# Minimum direct gaps in crystals of space group Pm from calculations

This table lists the minimum direct gaps of 13 crystals of space group Pm. The values were calculated with PBE in VASP. The mean atomic mass follows from the formula alone. No calculation was needed for it.

| crystal | mean atomic mass (u) | minimum direct gap (eV) |
|---|---|---|
| ScAl3N4 | 22.7 | 3.7 |
| Al3InO6 | 29.2 | 1.9 |
| Mg3CdGe4O8 | 37.7 | 1.4 |
| MgZn7O8 | 38.1 | 1.0 |
| YAl2InN4 | 39.2 | 1.6 |
| Al2GaInCd2O8 | 42.2 | 1.0 |
| Ta2NbAsO10 | 49.3 | 0.7 |
| LaY3O6 | 50.2 | 4.0 |
| Y3Sc2In3N8 | 50.8 | 1.4 |
| Al2GaBAs4 | 54.3 | 0.4 |
| ZnCdSeS | 72.2 | 0.8 |
| Cd3HgS4 | 83.3 | 0.6 |
| BaCdSeO | 86.2 | 0.4 |

Crystals with a larger minimum direct gap tend to have a lower mean atomic mass. This is a general trend and not a strict rule. The trend does not hold for LaY3O6 and Mg3CdGe4O8. LaY3O6 has a minimum direct gap of 4.0 eV, while Mg3CdGe4O8 has 1.4 eV. However, LaY3O6 has a mean atomic mass of 50.2 u, which is higher than the 37.7 u of Mg3CdGe4O8. The mean minimum direct gap differs between two groups. It is 2.3 eV for the 3 crystals that contain yttrium. It is 1.2 eV for the others.